Computed substitution energy, distance to the site's neighbours and change in volume per atom for a set of point defects in crystals that contain oxygen

Every value in the table below is a calculated one: SevenNet was used with SevenNet-l3i5 to obtain the substitution energy, distance to the site's neighbours and change in volume per atom of 8 point defects in crystals that contain oxygen.

```
crystal    crystal structure                                                               defect  substitution energy (eV)  mean distance to neighbours (Å)  change in volume (%)
ZrO2                I4_1/amd                                           Nb-doped, cell of 30 atoms                      2.64                             2.04                −0.758
Ba2NbGaO6             P4/mmm                                            N-doped, cell of 40 atoms                      4.45                             1.98                 0.166
YAuO2               P6_3/mmc  N-doped, −1.5% biaxial strain in the (0001) plane, cell of 32 atoms                      4.07                             2.20                 0.246
La2O3                 P6/mmm                                            N-doped, cell of 30 atoms                      4.97                             2.44                 0.282
MgTi2O5                 Cmcm                                            S-doped, cell of 48 atoms                      4.44                             2.39                 2.118
TiO2                  P3_121                                           Hf-doped, cell of 27 atoms                     −0.81                             1.95                 2.195
GaBO3                   R-3c                                           Si-doped, cell of 40 atoms                      1.44                             1.68                 2.817
CsO                     Immm                                            S-doped, cell of 32 atoms                     −0.10                             1.73                 3.583
```

As a rule, though not without exceptions, the crystals whose distance to the site's neighbours is larger also have a higher substitution energy. N-doped YAuO2 and N-doped Ba2NbGaO6 are an example that does not fit. Although the distance to the site's neighbours of N-doped YAuO2 is larger (2.20 Å, versus 1.98 Å for N-doped Ba2NbGaO6), its substitution energy is lower (4.07 eV, versus 4.45 eV). The distance to the site's neighbours ranges from 1.68 Å for Si-doped GaBO3 up to 2.44 Å for N-doped La2O3.